# A table of band gap and maximum atomic spin moment for crystals that contain copper

In this example we look at 10 crystals that contain copper. For each of them the table gives the band gap and maximum atomic spin moment, all calculated with HSE06 using VASP. Before these calculations, the crystal structures had already been relaxed with a different method, PBE.

| crystal | structure | band gap (eV) | max. spin moment of an atom (μB) |
|---|---|---|---|
| CuClF | half-Heusler | 0.00 | 0.527 |
| YTi4Cu3O12 | Im-3 | 0.00 | 0.547 |
| SrCu2B2O6 | I4/mcm | 3.27 | 0.703 |
| CuWO4 | P-1 | 2.79 | 0.759 |
| Ti4AlCuSe8 | F-43m | 0.00 | 0.904 |
| Li3CuF6 | P2_1/c | 3.68 | 1.199 |
| Li3CuF6 | Pna2_1 | 3.73 | 1.202 |
| NaNiCuS2 | P3m1 | 0.00 | 1.273 |
| CoCu2SnSe4 | C2 | 0.86 | 2.491 |
| CrCuS2 | R3m | 1.16 | 3.115 |

If we sort the table by maximum atomic spin moment, CrCuS2 comes out on top with 3.115 μB, and CuClF sits at the bottom with 0.527 μB. It is worth checking whether the band gap and the maximum atomic spin moment are related, but in this table there is no clear connection between them. It can also help to split the table into groups. The 3 crystals that contain oxygen have a mean maximum atomic spin moment of 0.670 μB, while the rest have a mean of 1.530 μB.